Crystals that contain barium and their mean nearest-neighbour distance, c-axis thermal expansion coefficient at 300 K and formation energy

Each row is one of 10 crystals that contain barium. The columns give the mean nearest-neighbour distance, c-axis thermal expansion coefficient at 300 K and formation energy. These were calculated in VASP 6.6.1 with PBEsol.

```
crystal            mean nearest-neighbour distance (Å)  c-axis thermal expansion coefficient at 300 K (×10⁻⁶/K)  formation energy (eV/atom)
BaMg2Sb2 (P-3m1)                                3.0071                                                     16.5                     -0.7806
Ba2NCl (R-3m)                                   2.8884                                                     14.8                     -1.4440
BaCd2As2 (P-3m1)                                2.8426                                                     18.8                     -0.6406
BaLiBi (P6_3/mmc)                               3.1295                                                     -6.4                     -0.8776
BaAgSb (P6_3/mmc)                               3.0423                                                     16.0                     -0.7952
BaMg2As2 (P-3m1)                                2.8224                                                     15.0                     -0.9564
BaHgO2 (R-3m)                                   2.1492                                                      4.7                     -1.6457
BaMg2Bi2 (P-3m1)                                3.0687                                                     18.2                     -0.6495
BaLiAs (P6_3/mmc)                               2.9082                                                      5.3                     -1.0035
BaMg2P2 (P-3m1)                                 2.7454                                                     13.8                     -0.9572
```

- The largest value of the c-axis thermal expansion coefficient at 300 K is 18.8 ×10⁻⁶/K, for BaCd2As2. The smallest is -6.4 ×10⁻⁶/K, for BaLiBi.
- Crystals with a larger c-axis thermal expansion coefficient at 300 K mostly have a higher formation energy.
- Compare Ba2NCl and BaLiBi. Ba2NCl has a larger c-axis thermal expansion coefficient at 300 K, 14.8 ×10⁻⁶/K against -6.4 ×10⁻⁶/K. Yet its formation energy is lower, -1.4440 eV/atom against -0.8776 eV/atom.
- Ba2NCl and BaMg2As2 are close in c-axis thermal expansion coefficient at 300 K (14.8 ×10⁻⁶/K and 15.0 ×10⁻⁶/K). They are far apart in formation energy (-1.4440 eV/atom and -0.9564 eV/atom).
- Consider BaMg2P2 13.8 ×10⁻⁶/K, BaMg2As2 15.0 ×10⁻⁶/K, BaMg2Sb2 16.5 ×10⁻⁶/K, BaMg2Bi2 18.2 ×10⁻⁶/K. One element goes down a group from each crystal to the next. The c-axis thermal expansion coefficient at 300 K rises every time.